The electron affinity, ionisation energy and band gap of 6 sheets that contain selenium follow. They were calculated with PySCF, using WC. Structures: relaxed first with PBE+D3(BJ), a separate method.

```
crystal                  form  electron affinity (eV)  ionisation energy (eV)  band gap (eV)
TiSe2    parallel, Se over Se                   5.728                     6.0          0.237
HfSe2                4 layers                   5.192                     5.6          0.422
PtSnSe4          single layer                   4.600                     5.4          0.842
PtSe2            single layer                   4.317                     5.7          1.361
MoSe2                2 layers                   4.037                     5.1          1.087
WSe2             single layer                   3.420                     5.1          1.645
```

As a rule, the electron affinity is smaller where the band gap is larger. The rule is not strict. An exception: PtSe2 has a larger band gap than MoSe2 (1.361 eV against 1.087 eV). Its electron affinity is larger all the same (4.317 eV against 4.037 eV). Of all entries, WSe2 has the largest band gap: 1.645 eV. At the other end is TiSe2, with 0.237 eV.